Using the unnamed code at the r2SCAN level, the bulk modulus, density and elastic constant C44 were obtained for 12 crystals that contain arsenic. They are listed below. The mean atomic mass is not a calculated result. It follows from the formula.

| crystal | structure | bulk modulus (GPa) | density (g/cm³) | mean atomic mass (u) | C44 (GPa) |
|---|---|---|---|---|---|
| NbAs | NiAs type | 156.39 | 7.82 | 83.91 | 96.9 |
| Ta2V2Si4As3P | I4mm | 166.52 | 7.71 | 69.32 | 81.4 |
| Sc6AsN5 | P31m | 124.27 | 3.63 | 34.56 | 62.5 |
| Al4SbAs3 | P-43m | 69.51 | 3.86 | 56.81 | 52.7 |
| Cu3AsS4 | I-42m | 82.13 | 4.51 | 49.23 | 49.2 |
| Ga4Sb3As | P-43m | 56.92 | 5.48 | 89.89 | 46.1 |
| Al2GaSbAs2 | P3m1 | 65.45 | 4.38 | 65.88 | 35.0 |
| AlGa5SbAs5 | P3m1 | 68.52 | 5.08 | 72.66 | 35.0 |
| LaAs | rock salt | 69.86 | 5.96 | 106.92 | 33.0 |
| Sc3GaAs4 | P3m1 | 59.82 | 4.19 | 63.03 | 22.3 |
| In4SbAs2P | P3m1 | 54.75 | 5.38 | 95.23 | 22.1 |
| CaInAsSe | R3m | 42.98 | 4.02 | 77.20 | 0.8 |

The highest elastic constant C44 belongs to NbAs (96.9 GPa) and the lowest to CaInAsSe (0.8 GPa). The elastic constant C44 and the bulk modulus tend to rise together. Compare Ga4Sb3As with LaAs: the elastic constant C44 is 46.1 GPa and 33.0 GPa respectively, so Ga4Sb3As has the higher elastic constant C44, yet its bulk modulus is lower (56.92 GPa against 69.86 GPa). Bear in mind that some of these crystals exist only on paper, and calculations like these cannot tell whether all of them can be made.